## Mean nearest-neighbour distance, density and formation energy of crystals of three elements

For 16 crystals of three elements, the mean nearest-neighbour distance, density and formation energy were calculated with MACE-MPA-0, using MACE. The values are given in the table below.

```
crystal    structure  mean nearest-neighbour distance (Å)  density (g/cm³)  formation energy (eV/atom)
CuAu2Sn3    P6_3/mmc                               2.7325            10.08                       −0.14
Al2Ga3Sb5         C2                               2.6818             4.85                       −0.17
FeNi2Pt         Imma                               2.6012            12.13                       −0.14
Cu4SbAs         P4mm                               2.5814             8.04                        0.03
In3Ni8Bi       P-6m2                               2.5426             9.76                        0.03
LiBeAs        P4/nmm                               2.4432             3.48                       −0.49
ZrSi4Ge5         R3m                               2.4280             4.12                        0.09
Al4CoNi3          R3                               2.4079             5.83                       −0.59
GaAlP2            Pm                               2.3798             3.16                       −0.53
TaNb5N6         C2/m                               2.2145             9.25                       −1.01
Ta5W3C8         R-3m                               2.2122            14.77                       −0.32
ZnSn3O4       P4/mmm                               2.1821             5.52                       −1.11
Sc2CO          P-6m2                               2.1646             3.55                       −1.87
Mg2In2O5    P6_3/mmc                               2.0457             4.93                       −2.12
InAlN2           R3m                               1.9555             5.39                       −0.60
Al7BN8          P3m1                               1.8018             3.23                       −1.32
```

A higher formation energy tends to go with a larger mean nearest-neighbour distance in this table. ZrSi4Ge5 and Al2Ga3Sb5 run against this tendency. Although ZrSi4Ge5 has the higher formation energy (0.09 eV/atom, compared with −0.17 eV/atom for Al2Ga3Sb5), its mean nearest-neighbour distance of 2.4280 Å is smaller than the 2.6818 Å of Al2Ga3Sb5. Of the crystals listed, ZrSi4Ge5 has the highest formation energy, at 0.09 eV/atom, and Mg2In2O5 the lowest, at −2.12 eV/atom.